Here we list lattice parameter c, density, band gap and lattice parameter b for 6 crystals of space group P2 that contain chlorine. The calculations used PBE+D3(BJ) and were run in VASP.

| crystal | c (Å) | density (g/cm³) | band gap (eV) | b (Å) |
|---|---|---|---|---|
| ZrHfBr4Cl4 | 6.444 | 4.0 | 2.9 | 7.65 |
| TiBr3Cl | 6.306 | 3.8 | 1.7 | 7.64 |
| HfVCl8 | 6.197 | 3.3 | 0.0 | 7.19 |
| YTaCl8 | 6.247 | 3.3 | 2.0 | 7.43 |
| ScTaCl8 | 6.223 | 3.2 | 2.1 | 7.27 |
| ZrTiCl8 | 6.206 | 2.7 | 2.5 | 7.32 |

As a rule of thumb, a larger lattice parameter b comes with a larger lattice parameter c in this table. Some crystals do not follow it. The trend does not hold for ZrTiCl8 and ScTaCl8. Lattice parameter b: 7.32 Å for ZrTiCl8, 7.27 Å for ScTaCl8. Lattice parameter c: 6.206 Å for ZrTiCl8, 6.223 Å for ScTaCl8. So ZrTiCl8 has the larger lattice parameter b, but its lattice parameter c is smaller. ZrHfBr4Cl4 has the largest lattice parameter b in the table, 7.65 Å. HfVCl8 has the smallest lattice parameter b, 7.19 Å.